In this example we computed the defect formation energy and density of states near the Fermi level of 16 point defects in crystals that contain antimony. Every calculation used PBE and was run in CP2K.

```
crystal     crystal structure                                               defect  defect formation energy (eV)  DOS within 0.4 eV of the Fermi level (states/eV per atom)
Ag3Sb                    Pmm2           Ag vacancy (site 1 of 3), cell of 31 atoms                          0.26                                                      0.314
Nb5Sb4                   I4/m                     H interstitial, cell of 28 atoms                         -0.36                                                      0.450
AlInSbAs                  R3m                         In vacancy, cell of 27 atoms                          1.18                                                      0.234
InSb                     Cmcm          Sb vacancy (next to 6 In), cell of 23 atoms                          0.68                                                      0.440
BaPtSb                  P-6m2                    Sb interstitial, cell of 25 atoms                          1.38                                                      0.441
CaZn2Sb2                P-3m1                         Ca vacancy, cell of 29 atoms                          2.69                                                      0.210
YMgBiSb                P4/nmm                         Sb vacancy, cell of 31 atoms                          1.76                                                      0.478
NiSb2                    Pnnm                    Sb interstitial, cell of 25 atoms                          3.05                                                      0.473
In2SbAs                  R-3m                  As-on-Sb antisite, cell of 28 atoms                         -0.03                                                      0.531
Ga3SbS4                I4/mmm  S vacancy (next to 5 Ga and 1 Sb), cell of 31 atoms                          0.45                                                      0.253
AlGaSbP                   R3m                  Sb-on-Ga antisite, cell of 28 atoms                          1.53                                                      0.069
Hf2CuSb3                P-4m2           Sb vacancy (5-fold site), cell of 23 atoms                          2.60                                                      0.589
GeSb2Te3Se                R3m                    Sb interstitial, cell of 29 atoms                          1.50                                                      0.437
Ga4Sb3P                 P-43m                         Sb vacancy, cell of 31 atoms                          2.39                                                      0.169
Hf6NiSb2                P-62m                         Sb vacancy, cell of 26 atoms                          3.94                                                      0.819
Pd2BiSb                 P-6m2                    Sb interstitial, cell of 33 atoms                          2.19                                                      0.484
```

Sorting the crystals by defect formation energy did not put the density of states near the Fermi level in any clear order.